**Table of lattice parameter c and density of states near the Fermi level for crystals of the NiAs type**

For 8 crystals of the NiAs type, the lattice parameter c and density of states near the Fermi level were calculated in the unnamed code with PBE, and the table collects the results.

| crystal | c (Å) | DOS within 0.2 eV of the Fermi level (states/eV per atom) |
|---|---|---|
| NiBi | 5.25 | 0.68 |
| NiP | 4.90 | 0.46 |
| NiSb | 5.16 | 0.55 |
| NiAs | 5.05 | 0.60 |
| MoP | 6.44 | 0.44 |
| AlSn | 5.55 | 0.46 |
| InBi | 7.84 | 0.64 |
| PtBi | 5.57 | 0.48 |

For density of states near the Fermi level, the extremes were NiBi at 0.68 states/eV per atom and MoP at 0.44 states/eV per atom. No clear relation between lattice parameter c and density of states near the Fermi level showed up in this table. Along NiP 0.46 states/eV per atom, NiAs 0.60 states/eV per atom, NiSb 0.55 states/eV per atom, NiBi 0.68 states/eV per atom, with one element stepping down its group, the density of states near the Fermi level went up at some steps and down at others. For the crystals that contain bismuth, 3 in all, the mean density of states near the Fermi level came to 0.60 states/eV per atom. The others averaged 0.50 states/eV per atom.